### Crystals that contain phosphorus: calculated volume per atom and shear modulus

Calculations with SevenNet-l3i5 in SevenNet yielded the volume per atom and shear modulus of 12 crystals that contain phosphorus, which are listed below.

| crystal | structure | volume per atom (Å³) | shear modulus (GPa) |
|---|---|---|---|
| CoReP | Pnma | 11.954 | 67.24 |
| AlGa4SbP4 | Cm | 22.401 | 36.02 |
| GaInP2 | P3m1 | 23.663 | 34.59 |
| Mg3AsP | Pmm2 | 23.217 | 31.64 |
| MnCoP | P-62m | 11.271 | 68.79 |
| In3AsPN | P3m1 | 23.641 | 26.53 |
| Al5As2P3 | R3m | 21.759 | 36.93 |
| AlGa4SbAs3P | Cm | 24.197 | 30.29 |
| Al2AsP | F-43m | 22.020 | 35.60 |
| In3SbAsP | Pmm2 | 30.657 | 20.94 |
| Al3InP2N2 | R3m | 16.240 | 30.47 |
| In2PF | P4/nmm | 22.028 | 12.59 |

In general, a larger volume per atom is accompanied by a lower shear modulus. Not all crystals follow this pattern. The volume per atom is larger for AlGa4SbP4 (22.401 Å³) than for Al3InP2N2 (16.240 Å³), whereas the shear modulus of AlGa4SbP4 (36.02 GPa) is higher than that of Al3InP2N2 (30.47 GPa). The volume per atom of Al5As2P3 (21.759 Å³) is close to that of In2PF (22.028 Å³), whereas the shear modulus is clearly different, 36.93 GPa against 12.59 GPa. The shear modulus is highest for MnCoP (68.79 GPa) and lowest for In2PF (12.59 GPa). Those 5 crystals that contain indium show a mean shear modulus of 25.02 GPa, whereas the others show 43.79 GPa.